The table holds calculated formation energy and lattice parameter a for 7 crystals of space group P2_1/m that contain phosphorus. All runs used PBE+D3(BJ) in VASP.

```
crystal	formation energy (eV/atom)	a (Å)
BiP2	0.1436	4.23
InB3P2N2	0.0382	5.55
AlB3P2N2	-0.2868	5.05
SnP2	0.0508	4.58
SbPO4	-1.9455	4.73
SbP2	0.1433	4.13
AsP2	0.1475	3.95
```

As a rule, the lattice parameter a is smaller where the formation energy is higher, with some exceptions. Compare InB3P2N2 with SbPO4: InB3P2N2 has the higher formation energy (0.0382 eV/atom versus -1.9455 eV/atom), but a lattice parameter a (5.55 Å) that is larger than that of SbPO4 (4.73 Å).